Crystals of the NiAs type: lattice parameter c, mean nearest-neighbour distance and formation energy

11 crystals of the NiAs type. Columns: lattice parameter c, mean nearest-neighbour distance and formation energy. Values calculated with revTPSS, run in VASP 6.6.1. Mean atomic mass is not a calculated result. It follows from the formula.

```
crystal	c (Å)	mean nearest-neighbour distance (Å)	mean atomic mass (u)	formation energy (eV/atom)
ZrTe	7.9388	2.9119	109.41	-0.97
PtSi	5.2841	2.5090	111.58	-0.56
CdSe	6.6386	2.8511	95.69	-0.47
PbTe	7.9147	3.2719	167.40	-0.35
PtBi	5.4844	2.8048	202.03	-0.23
ZnPt	5.5208	2.5287	130.23	-0.15
AgSn	5.5083	2.8045	113.29	0.00
InSb	7.3348	3.0306	118.29	0.04
InP	6.5565	2.7559	72.90	0.04
InSn	6.5746	3.0488	116.76	0.08
BAs	5.4559	2.3005	42.87	0.90
```

Where the mean nearest-neighbour distance is larger, the lattice parameter c is mostly larger too. PtBi and ZnPt go against the trend. Mean nearest-neighbour distance: 2.8048 Å and 2.5287 Å. Lattice parameter c: 5.4844 Å and 5.5208 Å, so the lattice parameter c of PtBi is smaller. InSn against ZrTe is a further case. The mean nearest-neighbour distance of InSn is larger (3.0488 Å against 2.9119 Å), while its lattice parameter c, at 6.5746 Å, is smaller than the 7.9388 Å found for ZrTe. Range of mean nearest-neighbour distance: from 2.3005 Å for BAs to 3.2719 Å for PbTe.